## Crystals that contain antimony: band gap and effective hole mass

We report calculated band gap and effective hole mass for 13 crystals that contain antimony. Calculations used r2SCAN in VASP. Input structures were relaxed with rev-vdW-DF2 in a separate step. The mean atomic masses listed are formula-based values, not calculation results.

| crystal | structure | mean atomic mass (u) | band gap (eV) | hole mass (mₑ) |
|---|---|---|---|---|
| FeSbO3 | P4mm | 45.1 | 1.11 | 0.64 |
| ScSbO3 | P4mm | 42.9 | 0.84 | 0.57 |
| ScGe2SbSe5 | P3m1 | 78.5 | 0.71 | 0.47 |
| AlSbO3 | P4mm | 39.3 | 1.43 | 0.45 |
| GeBi3SbSe7 | P3m1 | 114.5 | 0.43 | 0.18 |
| YGeSb3Te7 | P3m1 | 118.3 | 0.45 | 0.10 |
| GeSb2Te3S | R3m | 104.4 | 0.40 | 0.09 |
| ScGeSb3Te7 | P3m1 | 114.7 | 0.40 | 0.09 |
| ScGe2SbTe5 | P3m1 | 105.6 | 0.37 | 0.08 |
| SnBiSbTe4 | R3m | 137.1 | 0.42 | 0.07 |
| GeBi3SbTe7 | P3m1 | 142.9 | 0.51 | 0.07 |
| GeBi2Sb2Te7 | P3m1 | 135.6 | 0.41 | 0.06 |
| GeBi2Sb2Te7 | P-3m1 | 135.6 | 0.36 | 0.05 |

The largest band gap is found for AlSbO3, the smallest band gap for GeBi2Sb2Te7 (P-3m1). The data show a general trend of effective hole mass rising with band gap. GeBi3SbTe7 deviates from this trend: its band gap (0.51 eV) exceeds that of GeSb2Te3S (0.40 eV), yet its effective hole mass (0.07 mₑ) is smaller than that of GeSb2Te3S (0.09 mₑ). A second exception is GeBi2Sb2Te7 (P3m1) against ScGe2SbTe5: the band gap of GeBi2Sb2Te7 (P3m1) is larger (0.41 eV against 0.37 eV), yet its effective hole mass is smaller (0.06 mₑ against 0.08 mₑ). The 3 crystals that contain oxygen have a mean band gap of 1.13 eV, against 0.45 eV for the remainder.